Computed effective hole mass and band gap for crystals that contain silver

Calculations with LDA in GPAW give the effective hole mass and band gap of 7 crystals that contain silver, collected in the table. Prior relaxation of the structures used PBE. Unlike the other columns, the mean atomic mass comes directly from the formula, not from the calculations.

| crystal | structure | hole mass (mₑ) | mean atomic mass (u) | band gap (eV) |
|---|---|---|---|---|
| Cs2AgAuI3Cl3 | Fmm2 | 1.114 | 105.8 | 0.87 |
| Cs2CrAgCl6 | P-3m1 | 3.238 | 63.8 | 1.32 |
| AlAgTe2 | I-42d | 0.208 | 97.5 | 0.84 |
| TaAgO3 | cubic perovskite | 1.619 | 67.4 | 1.49 |
| RbAg3O2 | P-3m1 | 0.733 | 73.5 | 1.21 |
| AlAgSe2 | I-42d | 0.309 | 73.2 | 0.87 |
| ZrCuAgS3 | Cmcm | 0.551 | 59.8 | 0.45 |

Crystals with a larger band gap tend to have a larger effective hole mass as well. Compared with ZrCuAgS3, AlAgTe2 has a larger band gap, 0.84 eV against 0.45 eV, and nevertheless a smaller effective hole mass, 0.208 mₑ against 0.551 mₑ. Cs2CrAgCl6 has the largest effective hole mass in the table at 3.238 mₑ, while AlAgTe2 has the smallest at 0.208 mₑ.